Change in volume per atom and maximum gap near the Fermi level of lithium-doped crystals

Using VASP with PBEsol, I obtained change in volume per atom and maximum gap near the Fermi level for 9 lithium-doped crystals. These are listed in the table.

\begin{tabular}{lrrrr}
\hline
crystal & crystal structure & defect & change in volume (\%) & max. gap near the Fermi level (eV) \\
\hline
MgZnCd2O4 & P3m1 & Li-doped, cell of 32 atoms & -0.585 & 0.552 \\
ZnHgS2 & P3m1 & Li-doped, cell of 36 atoms & -2.016 & 0.666 \\
NaAuO2 & Cmcm & Li-doped, cell of 32 atoms & -1.948 & 0.983 \\
MgZn2O3 & Cm & Li-doped, cell of 36 atoms & -0.822 & 1.789 \\
MgO2 & R-3m & Li-doped, cell of 24 atoms & -0.740 & 2.585 \\
NaH & rock salt & Li-doped, cell of 32 atoms & -2.526 & 3.492 \\
Zn2Al3GaO8 & R-3m & Li-doped, cell of 28 atoms & -0.526 & 3.816 \\
Na2MgC2O6 & R-3 & Li-doped, cell of 44 atoms & -0.512 & 4.446 \\
CaMgO2 & R-3m & Li-doped, cell of 28 atoms & -2.240 & 4.569 \\
\hline
\end{tabular}

I find the largest change in volume per atom for Li-doped Na2MgC2O6 (−0.512 %) and the smallest for Li-doped NaH (−2.526 %). No clear connection between the change in volume per atom and the maximum gap near the Fermi level shows up in these results. The mean change in volume per atom is −0.980 % for the 5 crystals that contain magnesium and −1.754 % for those that do not.